# Crystals with the spinel structure: lattice parameter a and effective electron mass

Calculated values of lattice parameter a and effective electron mass are given below for 10 crystals with the spinel structure. All calculations used r2SCAN and were run in VASP.

```
crystal,a (Å),electron mass (mₑ)
MgAl2O4,8.08,0.39
Li2MoO4,8.40,2.34
SiSn2N4,8.61,0.21
Au2MoO4,9.41,1.17
ZnCr2S4,10.00,0.31
In2CdS4,10.92,0.14
Sc2ZnSe4,11.01,0.22
MgSc2Se4,11.18,0.50
La2CdS4,11.74,0.28
CaY2Se4,11.99,0.51
```

The effective electron mass ranges from 0.14 mₑ for In2CdS4 to 2.34 mₑ for Li2MoO4. The effective electron mass shows no clear dependence on the lattice parameter a in these results. The 3 crystals that contain oxygen have a mean effective electron mass of 1.30 mₑ, against 0.31 mₑ for the remainder.